**Crystals that contain copper, Debye temperature, mean nearest-neighbour distance, density and bulk modulus**

The table lists Debye temperature, mean nearest-neighbour distance, density and bulk modulus for 7 crystals that contain copper, all calculated with PET-OMat-S in UPET.

```
crystal     structure  elastic Debye temperature (K)  mean nearest-neighbour distance (Å)  density (g/cm³)  bulk modulus (GPa)
LaCu3Pt2       P6/mmm                            260                                 2.70            11.61               126.0
Cu2AgRh          P2/m                            304                                 2.67            10.01               145.6
CoNiCu2          P3m1                            401                                 2.48             9.02               167.2
CoCu3            C2/m                            383                                 2.50             8.97               154.8
TiCoCu           Imma                            412                                 2.51             7.33               156.4
Ti4CoNiCu2       P4mm                            423                                 2.54             6.52               136.2
CrCuGe2O6          R3                            569                                 1.92             5.76               156.1
```

Where the bulk modulus is higher, the mean nearest-neighbour distance tends to be smaller. Against the trend, Cu2AgRh has a mean nearest-neighbour distance of 2.67 Å, larger than the 2.54 Å of Ti4CoNiCu2, even though its bulk modulus of 145.6 GPa is higher than the 136.2 GPa of Ti4CoNiCu2. Of all entries, CoNiCu2 shows the highest bulk modulus (167.2 GPa) and LaCu3Pt2 the lowest (126.0 GPa).